# Computed values: density of states near the Fermi level and change in volume per atom of point defects in crystals that contain selenium

The table below lists the density of states near the Fermi level and change in volume per atom of 11 point defects in crystals that contain selenium, all calculated with PBE+D3(BJ) in VASP 6.6.1.

| crystal | crystal structure | defect | DOS within 0.4 eV of the Fermi level (states/eV per atom) | change in volume (%) |
|---|---|---|---|---|
| Sc3Se3N | P-62m | 25% C | 0.167 | −0.141 |
| Pt2SnSe6 | P-3m1 | S-doped, cell of 36 atoms | 0.208 | −0.394 |
| NbWSe2S2 | P-6m2 | 25% Br | 0.233 | 0.295 |
| Pt2Te2SeS | Pm | 25% As | 0.297 | 0.556 |
| NbMoSe4 | P-6m2 | 6.25% Cl | 0.299 | −0.254 |
| ZrTiSe2S2 | P-3m1 | 25% P | 0.305 | −2.751 |
| TaMoSe4 | P-3m1 | P-doped, cell of 36 atoms | 0.366 | −0.462 |
| Ga2Hg2TeSe3 | P3m1 | 25% Cd | 0.436 | −0.173 |
| ZrTiSe4 | P2/m | 25% Bi, −1.5% biaxial strain in the (100) plane | 0.547 | 7.311 |
| ScNbSe2S2 | P3m1 | I-doped, cell of 24 atoms | 0.553 | 3.642 |
| Nb2TeSe3 | P3m1 | 8.33% Sb, +1% biaxial strain in the (0001) plane | 0.695 | −0.598 |

Among these crystals, Nb2TeSe3 with 8.33% Sb has the highest density of states near the Fermi level (0.695 states/eV per atom). The lowest value, 0.167 states/eV per atom, is found for Sc3Se3N with 25% C. Next, look at density of states near the Fermi level against change in volume per atom. Here the values do not follow any clear pattern.